For 10 crystals of three elements, the table gives the density of states near the Fermi level, Fermi velocity and formation energy that LDA calculations in GPAW 26.7.0 yield. The formula alone fixes the mean atomic mass, so this column does not depend on the calculations.

| crystal | structure | DOS within 0.2 eV of the Fermi level (states/eV per atom) | mean Fermi velocity (×10⁵ m/s) | formation energy (eV/atom) | mean atomic mass (u) |
|---|---|---|---|---|---|
| MnCo2Si | Heusler | 0.391 | 4.181 | -0.4128 | 50.2 |
| ZrMoN2 | P-6m2 | 0.544 | 2.642 | -1.2953 | 53.8 |
| Co2NiCu | Cm | 1.155 | 2.205 | 0.1078 | 60.0 |
| GaSiGe2 | P2 | 0.358 | 10.586 | 0.1792 | 60.8 |
| HfNbN2 | P-6m2 | 0.397 | 3.708 | -1.6690 | 74.9 |
| NiCuRh2 | Cm | 1.456 | 2.058 | 0.0869 | 82.0 |
| YPd2Sn | Heusler | 0.510 | 5.090 | -0.9121 | 105.1 |
| SiPb2C | R3m | 0.326 | 6.645 | 0.8379 | 113.6 |
| TiAlAu2 | Heusler | 0.579 | 4.282 | -0.5189 | 117.2 |
| HfWC | P3m1 | 0.399 | 2.285 | -0.4630 | 124.8 |

When we move to crystals whose density of states near the Fermi level is higher, the Fermi velocity mostly becomes lower. TiAlAu2 runs against this tendency: its density of states near the Fermi level is higher than that of HfWC (0.579 states/eV per atom against 0.399 states/eV per atom), yet its Fermi velocity is higher (4.282 ×10⁵ m/s against 2.285 ×10⁵ m/s). Another exception comes from YPd2Sn and MnCo2Si. The density of states near the Fermi level of YPd2Sn is higher (0.510 states/eV per atom versus 0.391 states/eV per atom), yet YPd2Sn has a higher Fermi velocity than MnCo2Si, with 5.090 ×10⁵ m/s compared with 4.181 ×10⁵ m/s.